This table gives the work function and density of states near the Fermi level of 13 films with (11-20) faces. The values come from PW91 calculations run in VASP 6.6.1. Atomic positions and cells were relaxed beforehand with PBEsol.

| crystal | crystal structure | film | work function (eV) | DOS within 0.2 eV of the Fermi level (states/eV per atom) |
|---|---|---|---|---|
| SrSi2(11-20) | R-3m | 9.7 Å | 3.2 | 0.50 |
| CaSi2(11-20) | R-3m | 7.7 Å | 3.5 | 0.31 |
| TaNbC2(11-20) | P-6m2 | 6.1 Å | 3.8 | 0.46 |
| Nb2CN(11-20) | P3m1 | 4.9 Å | 3.9 | 0.36 |
| NbN(11-20) | WC type | 7.3 Å | 4.1 | 0.55 |
| TaN(11-20) | WC type | 7.3 Å | 4.5 | 0.53 |
| GaCu2Bi(11-20) | P-6m2 | 8.1 Å | 4.5 | 0.53 |
| CoCu2(11-20) | CdI2 type | 6.2 Å | 4.5 | 0.88 |
| WP(11-20) | WC type | 4.8 Å | 4.5 | 0.28 |
| CoCu(11-20) | WC type | 8.6 Å | 4.5 | 1.08 |
| MoP(11-20) | WC type | 8.0 Å | 4.6 | 0.93 |
| NiGe(11-20) | R-3m | 9.8 Å | 4.6 | 0.58 |
| RhRu(11-20) | R-3m | 5.3 Å | 4.7 | 1.52 |

The highest density of states near the Fermi level in the table belongs to RhRu(11-20), at 1.52 states/eV per atom. The lowest belongs to WP(11-20), at 0.28 states/eV per atom. The density of states near the Fermi level and the work function tend to rise together. Where the density of states near the Fermi level is higher, the work function is mostly larger too. SrSi2(11-20) and WP(11-20) form an exception. The density of states near the Fermi level of SrSi2(11-20) is 0.50 states/eV per atom, against 0.28 states/eV per atom for WP(11-20). The work function of SrSi2(11-20) is 3.2 eV, which is smaller than the 4.5 eV of WP(11-20). Likewise, CoCu(11-20) runs against the tendency when compared with NiGe(11-20). Its density of states near the Fermi level of 1.08 states/eV per atom is higher than the 0.58 states/eV per atom of NiGe(11-20). Its work function of 4.5 eV is smaller than the 4.6 eV of NiGe(11-20).